## On the density, lattice parameter c, electron mean free path at 300 K and lattice parameter b of crystals of space group Fmm2 that contain silicon

In the table that follows, 11 crystals of space group Fmm2 that contain silicon are listed together with their density, lattice parameter c, electron mean free path at 300 K and lattice parameter b, as calculated with r2SCAN in the unnamed plane-wave code.

```
crystal     density (g/cm³)   c (Å)  electron mean free path at 300 K (nm)  b (Å)
Ti3MoSi2                5.4  8.6427                                    3.4   8.43
V3MoSi2                 6.3  8.1371                                    1.8   8.17
Zr3MoSi2                6.6  9.2200                                    4.1   8.87
Zr3WSi2                 8.0  9.2220                                    4.7   8.86
ZrTa2NbSi2              9.9  8.7898                                    4.4   8.95
ZrHfTa2Si2             11.0  8.7953                                    5.8   9.12
TiTa3Si2               11.3  8.6826                                    4.3   8.73
ZrTa3Si2               11.4  8.7901                                    4.5   8.92
Ta3MoSi2               12.3  8.6494                                    2.8   8.60
HfTa3Si2               13.0  8.7724                                    4.5   8.89
Ta3WSi2                13.9  8.6468                                    3.3   8.60
```

As a rule, though not without exceptions, the crystals with the longer electron mean free paths at 300 K are also those with the larger lattice parameters b. Comparison of Zr3WSi2 with ZrTa2NbSi2 shows a departure from this pattern. The electron mean free path at 300 K of Zr3WSi2 is longer (4.7 nm compared with 4.4 nm), whereas its lattice parameter b is smaller (8.86 Å compared with 8.95 Å). The longest electron mean free path at 300 K in the table is found for ZrHfTa2Si2 (5.8 nm), and the shortest electron mean free path at 300 K for V3MoSi2 (1.8 nm).